Values of densities of states near the Fermi level in crystals of space group C222

For 9 crystals of space group C222, the densities of states near the Fermi level were calculated with PBEsol in VASP and are given below. Structure relaxation was done separately, with PBE, before these calculations. The column for mean atomic mass is derived from the formula alone.

| crystal | DOS within 0.2 eV of the Fermi level (states/eV per atom) | mean atomic mass (u) |
|---|---|---|
| ZnFeSn8 | 0.53 | 107 |
| ZnNiSn8 | 0.50 | 107 |
| ZnPtSn8 | 0.48 | 121 |
| ZnCoSn8 | 0.48 | 107 |
| NiAuSn8 | 0.42 | 121 |
| AuPdSn8 | 0.42 | 125 |
| AuPtSn8 | 0.42 | 134 |
| CoAuSn8 | 0.41 | 121 |
| Ta2NbGe6 | 0.39 | 99 |

No systematic dependence of the density of states near the Fermi level on the mean atomic mass is apparent.